We consider 9 point defects in crystals that contain silicon. For each of them, distance to the site's neighbours, change in volume per atom and density of states near the Fermi level were calculated with PBEsol, using ABINIT.

| crystal | crystal structure | defect | mean distance to neighbours (Å) | change in volume (%) | DOS within 0.4 eV of the Fermi level (states/eV per atom) |
|---|---|---|---|---|---|
| Si2GeC | P3m1 | 25% P | 2.2542 | -1.58 | 0.25 |
| Si3C | P-4m2 | 16.7% Sb | 2.4989 | 7.98 | 0.24 |
| Si4C | I-4m2 | 12.5% Sb | 2.5321 | 6.68 | 0.22 |
| Si4GeSn3 | P-43m | 25% Ga | 2.5781 | 1.38 | 0.32 |
| ZrSi | Pnma | 25% Al, −1.6% biaxial strain in the (001) plane | 2.7200 | 1.90 | 0.38 |
| Ti3MoSi4 | Pm | 25% Sn | 2.7379 | 9.61 | 0.64 |
| TiSi | Cmmm | 25% Ge | 2.7471 | 2.59 | 0.61 |
| TiWSi2 | P-6m2 | 25% Ga | 2.8178 | 1.36 | 0.57 |
| Zr3Ru2WSi3 | Amm2 | 16.7% Hf | 2.8550 | -0.34 | 0.38 |

Sorting by the change in volume per atom does not put the distance to the site's neighbours in any clear order. The two quantities appear unrelated here. The change in volume per atom ranges from -1.58 % for Si2GeC with 25% P to 9.61 % for Ti3MoSi4 with 25% Sn. So Ti3MoSi4 with 25% Sn has the largest value, and Si2GeC with 25% P has the smallest.